We start from 6 crystals that contain oxygen. For each of them the table gives the band gap and electronic permittivity, calculated at the LDA level with Quantum ESPRESSO. The structures used here were not relaxed with the same method: they had been relaxed with PBE beforehand.

```
crystal              band gap (eV)  electronic relative permittivity
Li2O (antifluorite)           4.81                             2.929
HfO2 (P4_2/nmc)               4.58                             5.016
ScAl3O6 (P-3m1)               3.97                             3.730
HfO2 (P4_2/mnm)               3.80                             4.650
La2O3 (P-3m1)                 3.75                             4.786
BaTiO3 (R3m)                  2.54                             5.579
```

- The band gap is largest for Li2O, at 4.81 eV, and smallest for BaTiO3, at 2.54 eV.
- In most cases, the crystal with the higher electronic permittivity has the smaller band gap.
- A counterexample is found in HfO2 (P4_2/nmc) and HfO2 (P4_2/mnm): 5.016 against 4.650 in electronic permittivity, so HfO2 (P4_2/nmc) has the higher electronic permittivity, but 4.58 eV against 3.80 eV in band gap, so its band gap is larger.

Band gaps from LDA tend to come out smaller than measured values.